We calculate the elastic constant C13 and volume per atom of 14 crystals of three elements with PET-OMat-S, using UPET 0.3.1, and collect the results below. The mean atomic mass column reflects the formula of each crystal, not a computed value.

```
crystal   structure  C13 (GPa)  volume per atom (Å³)  mean atomic mass (u)
InCo3O6          R3        131                   9.7                  38.8
HfCrN2        P-3m1        159                  10.7                  64.6
Fe2CoNi2       I4mm        140                  11.2                  57.6
Al3Ga4N7        R3m         71                  11.3                  32.7
CrW3N4         P3m1        233                  11.6                  82.4
Sc3InN4        R-3m         89                  11.9                  38.2
MgZnO2        I-42d        105                  12.3                  30.4
CdCu2O3        P3m1         85                  13.2                  47.9
Ta3V8W          R3m        162                  14.9                  94.5
Sc2ZnPb      P4/mmm         59                  21.7                  90.6
CuAuSn2       P-31m         46                  21.8                 124.5
ScCuSe2       I-42d         55                  24.6                  66.6
KMgAs        P4/nmm         15                  27.5                  46.1
CuBiTe2        P3m1         32                  33.5                 131.9
```

CrW3N4 has the highest elastic constant C13 in the table, at 233 GPa, and KMgAs the lowest, at 15 GPa. Crystals with a larger volume per atom mostly have a lower elastic constant C13. Ta3V8W and Al3Ga4N7 go the other way. Ta3V8W has the larger volume per atom, 14.9 Å³ against 11.3 Å³, and still its elastic constant C13 is higher, 162 GPa against 71 GPa. Another exception involves CrW3N4 and InCo3O6. CrW3N4 shows the larger volume per atom, 11.6 Å³ versus 9.7 Å³, but its elastic constant C13 of 233 GPa is higher than the 131 GPa of InCo3O6. Averaged over the 4 crystals that contain copper, the elastic constant C13 is 54 GPa. The other crystals average 116 GPa.